Crystals of three elements: calculated mean nearest-neighbour distance, formation energy and density

The following values of mean nearest-neighbour distance, formation energy and density for 12 crystals of three elements are calculated, not measured. The calculations used PET-OMat-S+D3(BJ) as implemented in UPET. Mean atomic masses are taken from the chemical formula rather than from the calculations.

```
crystal    structure  mean nearest-neighbour distance (Å)  mean atomic mass (u)  formation energy (eV/atom)  density (g/cm³)
LaLuSe3         Pnma                               2.7888                110.16                       −1.97             6.88
Hf3TiS8         P2/m                               2.4890                 69.98                       −1.62             5.60
CaMg2Se3       P-3m1                               2.7571                 54.27                       −1.55             4.16
LuAgSe2   P2_12_12_1                               2.6948                110.20                       −1.19             7.98
ScGaN2          R-3m                               2.1700                 35.67                       −1.13             5.70
AlB7N8          Imm2                               1.4767                 13.42                       −1.07             2.39
BaMg2Sb2       P-3m1                               3.0019                 85.89                       −0.74             4.50
KInTe2        I4/mcm                               3.0392                102.28                       −0.71             5.07
MgCdTe2       Pmn2_1                               2.7883                 97.98                       −0.58             4.81
Cd2HgS3       Cmc2_1                               2.5427                 86.93                       −0.52             5.67
Ga4SbAs3      P6_3mc                               2.4870                 78.18                       −0.22             5.33
Ga3Sb2As       I-4m2                               2.5728                 87.94                       −0.13             5.45
```

- The formation energy ranges from −1.97 eV/atom for LaLuSe3 to −0.13 eV/atom for Ga3Sb2As.
- No clear trend links the density to the formation energy among these crystals.
- Crystals that contain selenium, of which there are 3, have a mean formation energy of −1.57 eV/atom. The rest average −0.75 eV/atom.